### Crystals of space group Pmm2 that contain sulfur, calculated lattice parameter a, band gap and minimum optical phonon frequency

For 6 crystals of space group Pmm2 that contain sulfur, lattice parameter a, band gap and minimum optical phonon frequency were calculated with PBEsol, using the unnamed plane-wave code.

```
crystal,a (Å),band gap (eV),min. optical phonon at Γ (cm⁻¹)
GePbTeS,4.153,0.00,-164.05
Hg4SeS3,4.198,0.00,20.96
HgPbSeS,4.355,0.26,13.20
Cd4SeS3,4.163,0.80,40.66
Zn3CdS4,3.852,1.67,56.88
Zn4SeS3,3.836,1.74,67.29
```

Of all crystals here, HgPbSeS has the largest lattice parameter a and Zn4SeS3 the smallest. A smaller lattice parameter a is mostly found in crystals whose band gap is larger. Compare HgPbSeS and GePbTeS: the band gap is larger for HgPbSeS (0.26 eV, against 0.00 eV), but the lattice parameter a is larger (4.355 Å, against 4.153 Å). The table lists imaginary phonon frequencies as negative numbers. Any negative value shows that this form of the structure is not stable.